### Crystals of space group C2/m: density, mean nearest-neighbour distance and formation energy

For 15 crystals of space group C2/m, density, mean nearest-neighbour distance and formation energy were calculated with PBEsol, using CP2K. The results are tabulated below. The mean atomic mass column comes from the chemical formula, not from the calculations.

\begin{tabular}{lrrrr}
\hline
crystal & density (g/cm³) & mean nearest-neighbour distance (Å) & formation energy (eV/atom) & mean atomic mass (u) \\
\hline
LiVS2 & 3.40 & 2.4306 & -1.2136 & 30.50 \\
BaZrAl8 & 3.55 & 2.7134 & -0.1468 & 44.44 \\
Na3LuY2S6 & 3.88 & 2.7355 & -1.9383 & 51.18 \\
HfSi3S8 & 4.02 & 2.2998 & -0.6733 & 43.27 \\
NaTi2BiO6 & 4.55 & 1.9396 & -2.4017 & 42.37 \\
LaScO3 & 4.77 & 2.1040 & -3.4984 & 46.37 \\
Cd2As2O7 & 5.23 & 1.8128 & -1.1489 & 44.24 \\
Co2NiPdSi8 & 5.24 & 2.3081 & -0.4470 & 42.30 \\
Ge6Te2Se3S & 5.70 & 2.7947 & -0.2231 & 80.00 \\
Ge3SnO8 & 6.16 & 1.9261 & -1.5781 & 38.72 \\
TaNb3O8 & 6.93 & 2.0121 & -2.6391 & 48.97 \\
Cd6Te3Se2S & 6.95 & 2.8529 & -0.3412 & 103.94 \\
Nb2As3 & 7.17 & 2.5880 & -0.4311 & 82.12 \\
Ta2As3 & 10.38 & 2.5838 & -0.3577 & 117.33 \\
Hf6Al2CN & 11.41 & 2.3664 & -0.8889 & 115.09 \\
\hline
\end{tabular}

As a rule, the density is higher in crystals whose mean atomic mass is higher. Na3LuY2S6 and Ge3SnO8 break the pattern. Mean atomic mass: 51.18 u for Na3LuY2S6, 38.72 u for Ge3SnO8. Density: 3.88 g/cm³ for Na3LuY2S6, 6.16 g/cm³ for Ge3SnO8, so the density of Na3LuY2S6 is lower. Why Na3LuY2S6 is less dense than Ge3SnO8 even with heavier atoms: each atom of Na3LuY2S6 has 21.920 Å³, each atom of Ge3SnO8 only 10.430 Å³. As density is mean atomic mass over volume per atom, that accounts for it. Of all entries, Hf6Al2CN shows the highest density (11.41 g/cm³) and LiVS2 the lowest (3.40 g/cm³).